## Maximum shift of a host atom, outward shift of the neighbours and gap between filled and empty levels of point defects in crystals that contain silicon

For 13 point defects in crystals that contain silicon I give here the maximum shift of a host atom, outward shift of the neighbours and gap between filled and empty levels. The values come from my own calculations with r2SCAN, run in the unnamed code.

| crystal | crystal structure | defect | max. shift of a host atom (Å) | mean outward shift of neighbours (Å) | gap between filled and empty levels (eV) |
|---|---|---|---|---|---|
| MgSiO3 | R-3 | Si-on-Mg antisite, cell of 40 atoms | 0.239 | 0.085 | 3.229 |
| Si5GeN8 | R-3m | N vacancy (next to 4 Si), cell of 27 atoms | 0.053 | 0.035 | 0.000 |
| Si3SnC4 | P-43m | Sn vacancy, cell of 63 atoms | 0.051 | 0.001 | 0.000 |
| Ru4Si3Ge | R3 | Ru vacancy (next to 1 Ge, 6 Ru and 6 Si), cell of 31 atoms | 0.210 | −0.058 | 0.000 |
| Si3Ge4Sn | P-4m2 | Ge-on-Sn antisite, cell of 32 atoms | 0.127 | −0.126 | 0.489 |
| SiO2 | C2 | O vacancy (site 8 of 8), cell of 23 atoms | 0.267 | −0.154 | 5.441 |
| YTaSi2O8 | I-4m2 | O vacancy (site 1 of 2), cell of 35 atoms | 0.156 | −0.154 | 2.050 |
| Si3Sn | P-4m2 | Si-on-Sn antisite, +1.6% biaxial strain in the (001) plane, cell of 32 atoms | 0.174 | −0.174 | 0.562 |
| LiCrSi2O6 | C2/c | Si-on-Cr antisite, cell of 40 atoms | 0.261 | −0.187 | 0.083 |
| YScSiO5 | C2 | O vacancy (site 9 of 10), cell of 31 atoms | 0.198 | −0.197 | 2.971 |
| ThHfSi2O8 | I-4m2 | Si vacancy (site 1 of 2), cell of 35 atoms | 0.566 | −0.236 | 3.394 |
| SiSn7 | P3m1 | Si vacancy, cell of 31 atoms | 1.555 | −0.420 | 0.000 |
| Si7Sn3 | R3m | Si vacancy (site 1 of 7), cell of 29 atoms | 2.128 | −0.576 | 0.000 |

Knowing the maximum shift of a host atom of a crystal in this table tells little about its gap between filled and empty levels. Among the crystals that contain oxygen, 6 in all, the gap between filled and empty levels averages 2.861 eV. The remaining crystals average 0.150 eV.